Calculation setup: PET-OMat-S, code UPET 0.3.1. The table gives substitution energy, change in volume per atom and distance to the site's neighbours for 13 point defects in crystals that contain iodine.

\begin{tabular}{lrrrrr}
\hline
crystal & crystal structure & defect & substitution energy (eV) & change in volume (\%) & mean distance to neighbours (Å) \\
\hline
Pd8PI & P-4 & As-doped, cell of 40 atoms & 0.79 & 0.674 & 2.4674 \\
GdBi2IO4 & P4/mmm & Cd-doped, cell of 32 atoms & 6.88 & 0.165 & 2.4701 \\
Cs2SnI4Br2 & I4/mmm & Cl-doped, cell of 36 atoms & -0.42 & -0.315 & 2.5049 \\
ScSnSe2I & I-4m2 & Al-doped, cell of 25 atoms & 0.08 & -3.459 & 2.7890 \\
Cs2ZrI6 & Fm-3m & Ta-doped, cell of 36 atoms & 2.85 & -1.019 & 2.8004 \\
Cs2PtI6 & Fm-3m & Al-doped, cell of 36 atoms & -1.30 & -0.088 & 2.8026 \\
ZnAg2I4 & Pmn2\_1 & Hg-doped, cell of 28 atoms & 0.90 & 1.461 & 2.8642 \\
GaCuI4 & I-4 & Sn-doped, cell of 30 atoms & 0.90 & 3.653 & 2.9416 \\
NaI & I4/mmm & Sr-doped, −1.2\% biaxial strain in the (001) plane, cell of 32 atoms & -0.04 & 2.503 & 3.2542 \\
Cs3La3Si2I4 & Cc & Ba-doped, cell of 24 atoms & -0.14 & 3.354 & 3.2885 \\
K3I2Cl & P-3m1 & S-doped, cell of 24 atoms & 2.21 & -1.812 & 3.2911 \\
CsRb3ICl3 & Pm-3m & Se-doped, cell of 32 atoms & 1.76 & -1.057 & 3.3345 \\
Cs2IBr & I4/mmm & Te-doped, −0.8\% biaxial strain in the (001) plane, cell of 32 atoms & 2.66 & 0.938 & 3.8839 \\
\hline
\end{tabular}

The substitution energy of Cd-doped GdBi2IO4 is the highest in the set (6.88 eV), and that of Al-doped Cs2PtI6 is the lowest (-1.30 eV). In this set, change in volume per atom does not follow substitution energy in any clear way.